## Crystals that contain gallium: calculated formation energy, volume per atom, band gap and density

The formation energy, volume per atom, band gap and density given below for 21 crystals that contain gallium were obtained from LDA calculations performed with SIESTA. Calculations at the LDA level generally underestimate band gaps relative to experiment. Whether each of these crystals can actually be prepared is not addressed by the calculations, and several exist only as theoretical structures.

\begin{tabular}{lrrrr}
\hline
crystal & formation energy (eV/atom) & volume per atom (Å³) & band gap (eV) & density (g/cm³) \\
\hline
Mg2Al3GaO8 (R-3m) & -3.27 & 9.584 & 4.570 & 4.050 \\
AlGaO3 (R3c) & -2.87 & 8.896 & 4.033 & 5.402 \\
GaBN2 (P3m1) & -0.99 & 8.431 & 3.626 & 5.345 \\
KGaGeO4 (P6\_3) & -2.13 & 15.026 & 3.114 & 3.875 \\
Ga4As3P (R3m) & -0.34 & 21.864 & 0.728 & 5.075 \\
GaTe (C2/m) & -0.31 & 28.911 & 0.722 & 5.667 \\
AlGa2In2As5 (P1) & -0.32 & 24.478 & 0.421 & 5.228 \\
Ga4SbP3 (Amm2) & -0.27 & 21.804 & 0.153 & 4.699 \\
AlGaIn4Sb6 (Cm) & -0.10 & 32.084 & 0.000 & 5.549 \\
ZnGa (P4/mmm) & 0.12 & 15.621 & 0.000 & 7.181 \\
GaIn3 (Cmmm) & 0.03 & 23.111 & 0.000 & 7.440 \\
GaSbTe2Se (C2/m) & -0.19 & 26.821 & 0.000 & 6.509 \\
Ga2In2AsN3 (Pmm2) & -0.33 & 15.597 & 0.000 & 6.468 \\
GaAgSeS (Amm2) & -0.30 & 19.695 & 0.000 & 6.084 \\
Ga2SbP (R3m) & -0.18 & 23.975 & 0.000 & 5.059 \\
Ta2AlGa (Cmmm) & -0.20 & 15.786 & 0.000 & 12.060 \\
GaIn4Sb3P2 (Cm) & -0.11 & 28.976 & 0.000 & 5.480 \\
GaIrO4 (I4\_1md) & -1.60 & 10.086 & 0.000 & 8.944 \\
Ga3AsPN (P3m1) & -0.28 & 17.715 & 0.000 & 5.141 \\
GaIn4Sb3As2 (R3m) & -0.13 & 30.334 & 0.000 & 5.716 \\
GaCd4CuO6 (P2/m) & -1.34 & 11.499 & 0.000 & 8.170 \\
\hline
\end{tabular}

The values of volume per atom span the interval between 8.431 Å³, for GaBN2, and 32.084 Å³, for AlGaIn4Sb6. In most cases, a crystal whose formation energy is higher also has a volume per atom that is larger. A comparison of ZnGa and GaTe runs against this tendency. ZnGa has the higher formation energy of the two (0.12 eV/atom against -0.31 eV/atom), while its volume per atom (15.621 Å³) is smaller than that of GaTe (28.911 Å³). Another such case involves Ta2AlGa and AlGa2In2As5. Here Ta2AlGa has the higher formation energy (-0.20 eV/atom versus -0.32 eV/atom), whereas its volume per atom (15.786 Å³) is smaller than that of AlGa2In2As5 (24.478 Å³). The 5 crystals that contain oxygen have a mean volume per atom of 11.018 Å³, compared with 22.200 Å³ for the remainder.